# Energy above the bulk and mean nearest-neighbour distance computed for sheets that contain hafnium

The table below lists the energy above the bulk and mean nearest-neighbour distance of 9 sheets that contain hafnium, all calculated with PBE+D3(BJ) in VASP 6.6.1.

| crystal | form | energy above the bulk (J/m²) | mean nearest-neighbour distance (Å) |
|---|---|---|---|
| ZrHfSeS3 | single layer | 0.40 | 2.5631 |
| HfNbS4 | 3 layers | 0.54 | 2.4859 |
| ZrHfTi2Se8 | single layer | 0.49 | 2.5901 |
| HfPtTeSe3 | single layer | 0.49 | 2.5890 |
| HfSn3Se4S4 | single layer | 0.35 | 2.6187 |
| HfSeS | 2 layers | 0.42 | 2.5773 |
| HfTeS | 4 layers | 0.44 | 2.6479 |
| Hf2TeSe2S | single layer | 0.40 | 2.6349 |
| ZrHfAs2Br2 | 2 layers | 0.47 | 2.6743 |

If you sort the crystals by energy above the bulk, the mean nearest-neighbour distance jumps around without any clear trend. The energy above the bulk is highest for HfNbS4 (0.54 J/m²) and lowest for HfSn3Se4S4 (0.35 J/m²).